### Table of mean nearest-neighbour distance and formation energy for crystals of space group P4/nbm that contain oxygen

This log entry collects the mean nearest-neighbour distance and formation energy of 7 crystals of space group P4/nbm that contain oxygen, calculated at the SevenNet-l3i5 level in SevenNet. The mean atomic mass follows from the formula alone and is not an output of the runs.

```
crystal    mean atomic mass (u)  mean nearest-neighbour distance (Å)  formation energy (eV/atom)
YTaO4                      55.6                                1.984                     −3.2300
HfSiO4                     45.1                                1.770                     −3.0487
LaAl2BiO6                  49.8                                2.034                     −2.6826
BaRu2PbO6                  64.3                                2.144                     −1.3107
SnCO4                      32.5                                1.553                     −0.9774
SiCO4                      17.3                                1.538                     −0.8478
GeCO4                      24.8                                1.532                     −0.7186
```

As a rule, though with exceptions, the mean nearest-neighbour distance is larger in crystals whose mean atomic mass is higher. Not every pair follows the tendency. The mean atomic mass of YTaO4 is higher than that of LaAl2BiO6 (55.6 u versus 49.8 u), while its mean nearest-neighbour distance of 1.984 Å is smaller than the 2.034 Å of LaAl2BiO6. Range of mean nearest-neighbour distance: from 1.532 Å for GeCO4 up to 2.144 Å for BaRu2PbO6.